The table covers 14 crystals of three elements. Their Young's modulus, elastic constant C12 and Poisson's ratio were not measured but calculated, using PET-OMAD-S as implemented in UPET 0.3.1.

```
crystal,Young's modulus (GPa),C12 (GPa),Poisson's ratio
Al4Sb3P (P-43m),75.78,43.86,0.28
Ga3InSb4 (R3m),60.19,29.97,0.28
VGaFe2 (Heusler),302.48,163.42,0.28
Cd4P2Se (P-6m2),29.40,52.97,0.39
Ti2CuRu (P4/mmm),172.55,111.55,0.32
Ti3Si5C8 (P-4),209.74,144.32,0.32
ZnBeS2 (R3m),112.38,53.19,0.28
NaSrSb (half-Heusler),26.79,14.46,0.30
CdCN2 (I-42d),30.84,37.43,0.40
Ti2MoN3 (P-3m1),320.47,153.92,0.31
SrHCl (P4/nmm),61.55,21.72,0.26
HgAl2Se4 (I-4),49.44,22.98,0.27
SrHCl (P6_3/mmc),76.79,41.35,0.19
Zr2Hf2N3 (R3m),248.07,119.53,0.29
```

In most pairs of crystals, the one with the higher elastic constant C12 also had the higher Young's modulus. An example that did not follow was Cd4P2Se against SrHCl (P4/nmm). The elastic constant C12 was 52.97 GPa for Cd4P2Se and 21.72 GPa for SrHCl (P4/nmm), yet the Young's modulus of Cd4P2Se (29.40 GPa) was lower than that of SrHCl (P4/nmm) (61.55 GPa).